# Results for films that contain gallium: minimum direct gap, surface energy and electron affinity

This table lists the minimum direct gap, surface energy and electron affinity of 12 films that contain gallium, as calculated with PBEsol in Quantum ESPRESSO.

```
crystal           crystal structure    film  minimum direct gap (eV)  surface energy (J/m²)  electron affinity (eV)
Li3Al2GaO6(100)                C2/m   4.3 Å                     2.32                   2.00                   2.265
LaGaO3(001)                    Pnma  11.0 Å                     2.63                   1.25                   3.582
Ga5As4P(100)                   Imm2   4.0 Å                     1.59                   0.59                   3.707
GaIn4P5(100)                   Imm2   4.1 Å                     1.70                   0.58                   3.730
Ga3AlN4(11-20)                 P3m1   6.3 Å                     2.06                   1.97                   3.888
GaP(10-10)                 wurtzite  10.0 Å                     1.41                   0.75                   3.892
GaAs(10-10)                wurtzite  10.4 Å                     0.95                   0.58                   3.969
Ga2In3As5(11-20)                R3m   8.4 Å                     0.96                   0.53                   3.985
AlGaSbP(11-20)                 P3m1  16.4 Å                     0.38                   0.43                   4.199
Al3GaSb4(11-20)                 R3m  10.9 Å                     0.84                   0.62                   4.353
Al2GaIn3N6(010)                  Cm  14.9 Å                     0.80                   1.56                   4.477
AlGa4N5(100)                    I-4  14.1 Å                     0.19                   3.49                   5.622
```

As a rule, a larger minimum direct gap goes with a smaller electron affinity in this table, though not in every case. Compared with Ga5As4P(100), Ga3AlN4(11-20) has the larger minimum direct gap (2.06 eV against 1.59 eV), yet its electron affinity, at 3.888 eV against 3.707 eV, is larger. With 5.622 eV, AlGa4N5(100) has the largest electron affinity listed, while Li3Al2GaO6(100) has the smallest at 2.265 eV.